We calculated the defect formation energy and maximum shift of a host atom of 16 point defects in crystals that contain carbon with MACE-MPA-0 as implemented in MACE, and the values are collected in the table.

```
crystal,crystal structure,defect,defect formation energy (eV),max. shift of a host atom (Å)
CaCO3,R-3c,"C vacancy, cell of 29 atoms",7.00,1.125
MgCO3,R-3c,"O vacancy, cell of 39 atoms",5.79,0.091
SiC,zinc blende,"Si vacancy, cell of 53 atoms",5.56,0.158
Nb2WSi3C6,P3m1,"Si vacancy (site 1 of 3), cell of 47 atoms",5.36,0.162
Ti2C,Fd-3m,"Ti vacancy, cell of 23 atoms",3.19,0.082
Ti4C3N,R-3m,"N vacancy, cell of 31 atoms",2.67,0.080
TaNbW2C4,P3m1,"W vacancy (site 1 of 2), cell of 31 atoms",2.59,0.258
MoSiC2,R3m,"Mo interstitial, cell of 29 atoms",1.91,1.135
Ti4AlGeC2,P-6m2,"Al-on-Ti antisite (site 1 of 2), cell of 32 atoms",1.70,0.034
Si7SnC8,Pm,"H interstitial, cell of 33 atoms",1.32,0.167
TiSiC2,P6_3mc,"C vacancy (next to 3 Si and 1 Ti), cell of 31 atoms",1.18,0.517
Na2PtC2,P-3m1,"Cu interstitial, cell of 31 atoms",1.07,0.398
ZrTa2C3,Immm,"C vacancy (site 2 of 2), cell of 29 atoms",0.87,0.111
YRh3C,Pm-3m,"C vacancy, cell of 39 atoms",0.07,0.054
ScTaC2,R-3m,"O interstitial, cell of 29 atoms",-0.18,0.284
TiC,rock salt,"C vacancy, cell of 31 atoms",-1.13,0.111
```

The maximum shift of a host atom ranged from 0.034 Å for the Al-on-Ti antisite in Ti4AlGeC2 to 1.135 Å for the Mo interstitial in MoSiC2. A comparison of the defect formation energy with the maximum shift of a host atom revealed no systematic connection for these crystals.

Only neutral defects were considered, with energies referenced to exchange of atoms with the pure elements.